Crystals that contain tantalum: density and volume per atom

Here we collect the density and volume per atom of 7 crystals that contain tantalum. The values come from calculations with RPBE, run in VASP 6.6.1. The column for mean atomic mass does not come from the calculations. It is taken from the formula.

| crystal | structure | density (g/cm³) | volume per atom (Å³) | mean atomic mass (u) |
|---|---|---|---|---|
| TaAs | I4_1md | 11.86 | 17.91 | 128 |
| Ta3Cu | I4/mmm | 14.52 | 17.34 | 152 |
| TaP | I4_1md | 10.92 | 16.11 | 106 |
| TaSi2 | P6_422 | 8.84 | 14.84 | 79 |
| Ta2H | C222 | 15.13 | 13.28 | 121 |
| TaC | rock salt | 14.09 | 11.37 | 96 |
| LiTaO3 | R3c | 7.04 | 11.13 | 47 |

In this table, the volume per atom of TaAs is the largest, at 17.91 Å³. That of LiTaO3 is the smallest, at 11.13 Å³. In most cases, a larger volume per atom comes with a higher mean atomic mass. An exception is TaAs. Its volume per atom of 17.91 Å³ is larger than the 17.34 Å³ of Ta3Cu. Its mean atomic mass of 128 u is lower than the 152 u of Ta3Cu.